# Crystals that contain aluminium compared by band gaps

The table below lists the band gaps of 9 crystals that contain aluminium, as calculated with PBEsol+D3(BJ) in Quantum ESPRESSO. Relaxation of the crystal structures was carried out in advance with r2SCAN. It should be kept in mind that the mean atomic mass is determined by the formula, not by the calculations.

| crystal | mean atomic mass (u) | band gap (eV) |
|---|---|---|
| AlN (NiAs type) | 20.5 | 4.788 |
| AlP (zinc blende) | 29.0 | 1.462 |
| AlAs (zinc blende) | 51.0 | 1.331 |
| Al2AsP (P-4m2) | 40.0 | 1.327 |
| Al2InSbAs2 (Imm2) | 73.4 | 0.375 |
| InAlSb2 (P3m1) | 96.3 | 0.284 |
| AlGaIn2As4 (P-42m) | 78.3 | 0.191 |
| AlIn2Sb2As (P3m1) | 95.8 | 0.000 |
| AlInSbAs (P3m1) | 84.6 | 0.000 |

The mean band gap is 0.170 eV among the 5 crystals that contain indium and 2.227 eV among those that do not. In general, the band gap decreases as the mean atomic mass increases, although the correspondence is not strict. InAlSb2 departs from this trend. Its mean atomic mass is higher than that of AlInSbAs (96.3 u against 84.6 u), yet its band gap is larger (0.284 eV against 0.000 eV).